The volume per atom and band gap were calculated for 6 crystals that contain germanium. The method is SCAN0. The program is VASP. The calculations do not give the mean atomic mass. The formula does.

| crystal | structure | volume per atom (Å³) | band gap (eV) | mean atomic mass (u) |
|---|---|---|---|---|
| CdGeP2 | I-42d | 22.064 | 2.63 | 62 |
| Be2SiGeP4 | I-4 | 16.761 | 2.38 | 30 |
| CdGeAs2 | I-42d | 24.633 | 1.29 | 84 |
| Be2SiGeAs4 | I-4 | 18.929 | 2.04 | 52 |
| CdGeN2 | I-42d | 12.819 | 3.06 | 53 |
| Be2SiGeAs2P2 | P1 | 17.796 | 2.17 | 41 |

The band gap is largest for CdGeN2 (3.06 eV) and smallest for CdGeAs2 (1.29 eV). The volume per atom and the band gap tend to move in opposite directions. A larger volume per atom mostly goes with a smaller band gap. CdGeP2 is an exception. Its volume per atom is larger than that of Be2SiGeAs2P2 (22.064 Å³ against 17.796 Å³). But its band gap is larger: 2.63 eV against 2.17 eV. Consider CdGeN2 3.06 eV, CdGeP2 2.63 eV, CdGeAs2 1.29 eV. One element goes down a group from each crystal to the next. The band gap falls every time.